# Table of minimum optical phonon frequency, elastic constant C12, elastic constant C11 and elastic constant C33: crystals of space group I4mm

We calculated the minimum optical phonon frequency, elastic constant C12, elastic constant C11 and elastic constant C33 of 17 crystals of space group I4mm with SevenNet-0, using SevenNet. The results are collected in the table.

\begin{tabular}{lrrrr}
\hline
crystal & min. optical phonon at Γ (cm⁻¹) & C12 (GPa) & C11 (GPa) & C33 (GPa) \\
\hline
Sr2Mn2ZnSn3 & 32.56 & 21 & 50.08 & 38 \\
KCo2SbAs & 77.97 & 33 & 71.20 & 42 \\
LaAl3Hg & 46.77 & 62 & 85.55 & 104 \\
ScMn2AlAs & 77.18 & 89 & 100.21 & 128 \\
LuMn2AlAs & 95.28 & 102 & 109.99 & 135 \\
ErMn2AlAs & 91.07 & 90 & 105.30 & 143 \\
LaAlPbO4 & 34.87 & 87 & 207.33 & 153 \\
CeCdCuO4 & 63.70 & 147 & 233.81 & 163 \\
Sr3ZrRuO7 & 33.03 & 57 & 226.13 & 227 \\
Sr3ZrOsO7 & 36.77 & 74 & 214.25 & 240 \\
ScIrSi3 & 78.90 & 105 & 136.48 & 242 \\
NiCuRh & 131.86 & 125 & 345.29 & 256 \\
CuRh2Mo2 & 67.14 & 122 & 348.61 & 262 \\
VSiGe & 111.42 & 146 & 225.25 & 301 \\
MoSiGe & 120.53 & 151 & 240.87 & 358 \\
W3MoSi7Ge & 65.82 & 143 & 257.90 & 407 \\
ZrHfTiN3 & 102.06 & 277 & 441.17 & 466 \\
\hline
\end{tabular}

The highest elastic constant C12 in the table belongs to ZrHfTiN3, at 277 GPa. The lowest belongs to Sr2Mn2ZnSn3, at 21 GPa. On the whole, a higher elastic constant C33 goes together with a higher elastic constant C12 in this table. One exception is Sr3ZrRuO7. Its elastic constant C33 is higher than that of ScMn2AlAs (227 GPa against 128 GPa), and still its elastic constant C12, at 57 GPa, is lower than that of ScMn2AlAs, at 89 GPa. Sr3ZrOsO7 and LuMn2AlAs form a further exception. Of the two, Sr3ZrOsO7 has the higher elastic constant C33, 240 GPa versus 135 GPa for LuMn2AlAs. Its elastic constant C12, however, is lower: 74 GPa for Sr3ZrOsO7 and 102 GPa for LuMn2AlAs. Averaged over the 3 crystals that contain strontium, the elastic constant C12 is 51 GPa. The remaining crystals give a mean of 120 GPa.